Crystals that contain sodium, shear modulus, bulk modulus, longitudinal speed of sound and transverse speed of sound

Here are calculated shear modulus, bulk modulus, longitudinal speed of sound and transverse speed of sound for 8 crystals that contain sodium. The calculations were done with PBEsol+D3(BJ) in SIESTA.

<table>
<tr><th>crystal</th><th>structure</th><th>shear modulus (GPa)</th><th>bulk modulus (GPa)</th><th>longitudinal speed of sound (km/s)</th><th>transverse speed of sound (km/s)</th></tr>
<tr><td>Na5Li3Te4</td><td>P-43m</td><td>11.8</td><td>25.0</td><td>3.5</td><td>1.886</td></tr>
<tr><td>Na4Br3Cl</td><td>Pm-3m</td><td>15.2</td><td>26.7</td><td>3.8</td><td>2.175</td></tr>
<tr><td>NaBr</td><td>rock salt</td><td>14.8</td><td>27.1</td><td>3.7</td><td>2.066</td></tr>
<tr><td>Na4BrCl3</td><td>Pm-3m</td><td>16.5</td><td>28.4</td><td>4.4</td><td>2.505</td></tr>
<tr><td>Na2BrCl</td><td>P4/mmm</td><td>16.8</td><td>30.2</td><td>4.2</td><td>2.391</td></tr>
<tr><td>NaCl</td><td>rock salt</td><td>17.9</td><td>30.4</td><td>4.8</td><td>2.779</td></tr>
<tr><td>NaAgAu2F8</td><td>I422</td><td>17.2</td><td>48.3</td><td>3.2</td><td>1.587</td></tr>
<tr><td>NaCdF3</td><td>cubic perovskite</td><td>17.4</td><td>66.7</td><td>4.8</td><td>2.110</td></tr>
</table>

As a rule, the higher the transverse speed of sound, the higher the longitudinal speed of sound, although the trend is not strict. Na2BrCl does not fit the trend. Compared with NaCdF3, its transverse speed of sound is higher (2.391 km/s against 2.110 km/s), while its longitudinal speed of sound is lower (4.2 km/s against 4.8 km/s). Averaged over the 4 crystals that contain chlorine, the transverse speed of sound is 2.462 km/s, against 1.912 km/s for the rest. Transverse speed of sound ranges from 1.587 km/s for NaAgAu2F8 up to 2.779 km/s for NaCl.